**Summary of computed mean nearest-neighbour distance, surface energy and density of states near the Fermi level for films with (100) faces**

The following table contains the calculated mean nearest-neighbour distance, surface energy and density of states near the Fermi level for 14 films with (100) faces. All values were obtained with PBEsol in GPAW.

| crystal | crystal structure | film | mean nearest-neighbour distance (Å) | surface energy (J/m²) | DOS within 0.2 eV of the Fermi level (states/eV per atom) |
|---|---|---|---|---|---|
| Hf4TiC5(100) | C2/m | 4.6 Å | 2.12 | 4.449 | 0.808 |
| HfVSi(100) | P4/nmm | 3.6 Å | 2.53 | 2.740 | 1.217 |
| W3Mo2Si10(100) | C2/m | 8.3 Å | 2.55 | 2.665 | 0.461 |
| IrO2(100) | rutile | 9.0 Å | 1.94 | 2.292 | 0.712 |
| TiNb(100) | Cmmm | 9.7 Å | 2.72 | 2.159 | 1.434 |
| Ni2SiGe(100) | Pmn2_1 | 10.1 Å | 2.28 | 1.911 | 0.378 |
| TaMoSi2Ge2(100) | C2/m | 8.1 Å | 2.58 | 1.901 | 0.598 |
| PdRuSiGe(100) | P2_1 | 14.4 Å | 2.47 | 1.563 | 0.315 |
| ZrTa2Ga9(100) | C2/m | 20.7 Å | 2.66 | 1.432 | 0.344 |
| Cu2Sb(100) | P4/nmm | 9.9 Å | 2.53 | 0.973 | 0.291 |
| BaPtSi3(100) | I4mm | 4.4 Å | 2.61 | 0.966 | 0.551 |
| SiC(100) | Ama2 | 4.3 Å | 1.74 | 0.675 | 0.246 |
| Ga4In(100) | P4/nbm | 8.6 Å | 2.69 | 0.634 | 0.349 |
| Tl2SnPbTe4(100) | C2/m | 14.8 Å | 3.02 | 0.297 | 0.351 |

Crystals with a higher density of states near the Fermi level generally had a higher surface energy, although the trend was not strict. For Tl2SnPbTe4(100) and Cu2Sb(100), the relation was reversed: Tl2SnPbTe4(100) had the higher density of states near the Fermi level (0.351 states/eV per atom, compared with 0.291 states/eV per atom), yet its surface energy (0.297 J/m²) was lower than that of Cu2Sb(100) (0.973 J/m²). The surface energy ranged from 0.297 J/m² for Tl2SnPbTe4(100) to 4.449 J/m² for Hf4TiC5(100).